The table below holds the surface energy and density of states near the Fermi level of 12 films with (110) faces. All values were calculated with PBEsol in VASP.

```
crystal,crystal structure,film,surface energy (J/m²),DOS within 0.2 eV of the Fermi level (states/eV per atom)
CeS(110),rock salt,11.9 Å,1.4,2.95
CoNiCu(110),I4mm,7.0 Å,2.4,1.11
ZrHfZn(110),I4mm,9.1 Å,1.9,1.05
CsRb3(110),Fm-3m,16.0 Å,0.1,0.97
AlCoAg(110),I4mm,6.1 Å,1.7,0.93
TiGa(110),P4/mmm,9.8 Å,1.6,0.83
Ta2V3CN4(110),I4/mmm,4.2 Å,1.3,0.74
Nb2W3(110),C2/m,8.5 Å,3.4,0.69
Ti2VC2N(110),I4mm,4.2 Å,1.8,0.48
ZrTi3N4(110),P4/mmm,8.6 Å,1.4,0.45
MoC(110),zinc blende,4.9 Å,2.0,0.39
LiGaPd2(110),Heusler,4.2 Å,1.2,0.37
```

In this table, the density of states near the Fermi level and the surface energy show no clear connection. The density of states near the Fermi level of CeS(110), 2.95 states/eV per atom, is the highest in the table, and that of LiGaPd2(110), 0.37 states/eV per atom, is the lowest.